Using MACE 0.3.16, the mean nearest-neighbour distance and longitudinal speed of sound of 16 crystals of space group P4/mmm were calculated with MACE-MPA-0. The results are set out in the table below.

| crystal | mean nearest-neighbour distance (Å) | longitudinal speed of sound (km/s) |
|---|---|---|
| CoRu7 | 2.6602 | 6.9 |
| Al2CuRh3 | 2.5642 | 6.0 |
| Ba2SrBiP | 3.2214 | 3.1 |
| MnNi6Pt | 2.5326 | 5.5 |
| TiVB2 | 2.1978 | 9.6 |
| KLaSn2O6 | 2.2079 | 6.5 |
| Ba3HfNb2O9 | 2.2491 | 6.1 |
| In2CoNi | 2.7169 | 4.5 |
| Ba2AlSbO6 | 2.1579 | 6.2 |
| Ca4AsPO | 2.5702 | 6.1 |
| LiInPt2 | 2.7979 | 3.9 |
| MnFePt6 | 2.7631 | 4.5 |
| Fe2NiCuPt4 | 2.6637 | 4.6 |
| AcLa | 3.8643 | 2.5 |
| Ba3CaN2O | 2.5417 | 4.1 |
| Li6BiAs | 2.7472 | 4.0 |

There is a tendency for mean nearest-neighbour distance and longitudinal speed of sound to run in opposite directions: a larger mean nearest-neighbour distance generally comes with a lower longitudinal speed of sound. Not every pair fits, however. For CoRu7 and MnNi6Pt the mean nearest-neighbour distance is 2.6602 Å and 2.5326 Å, and the longitudinal speed of sound is 6.9 km/s and 5.5 km/s, so the larger mean nearest-neighbour distance here goes with the higher longitudinal speed of sound. The longitudinal speed of sound ranges from 2.5 km/s for AcLa to 9.6 km/s for TiVB2. Although TiVB2 and Ba2AlSbO6 are almost alike in mean nearest-neighbour distance (2.1978 Å against 2.1579 Å), they are clearly apart in longitudinal speed of sound, with 9.6 km/s and 6.2 km/s.

Calculations of this kind do not show whether all of these crystals can actually be made, and some of them exist only on paper.